**Minimum optical phonon frequency and minimum direct gap for crystals that contain sulfur**

The table below lists the minimum optical phonon frequency and minimum direct gap of 14 crystals that contain sulfur, calculated at the r2SCAN level with the unnamed plane-wave code.

```
crystal       structure  min. optical phonon at Γ (cm⁻¹)  minimum direct gap (eV)
Pb5SeS4            C2/m                            29.46                    0.688
CuAu2PS4            I-4                           -31.64                    0.750
GaInCu2S4           I-4                            75.90                    0.794
AlGaAu2S4           I-4                           -47.89                    0.837
Cd3HgS4            P3m1                            24.88                    0.953
Cd2SeS           Pmn2_1                            35.41                    1.244
NaNbS3              R3c                            67.28                    1.321
AlGaCu2Se2S2         C2                            67.12                    1.339
ThS2               Pnma                            44.31                    1.415
Zn3CdS4            Pmm2                            57.80                    2.248
Ga2S3                Cc                            73.90                    2.328
Li2CuPS4            I-4                            90.01                    2.393
Al2S3               R-3                           171.15                    2.891
Zn3BeSeS3           R3m                            89.72                    2.941
```

On the whole, crystals with a higher minimum optical phonon frequency also have a larger minimum direct gap. GaInCu2S4 and ThS2 are an exception: the minimum optical phonon frequency of GaInCu2S4 is higher (75.90 cm⁻¹ against 44.31 cm⁻¹), but its minimum direct gap of 0.794 eV is smaller than that of ThS2 (1.415 eV). At the top of the range for minimum direct gap is Zn3BeSeS3, with 2.941 eV. At the bottom is Pb5SeS4, with 0.688 eV.

The phonon table reports imaginary frequencies as negative numbers. A structure showing such a value is not stable in the form considered.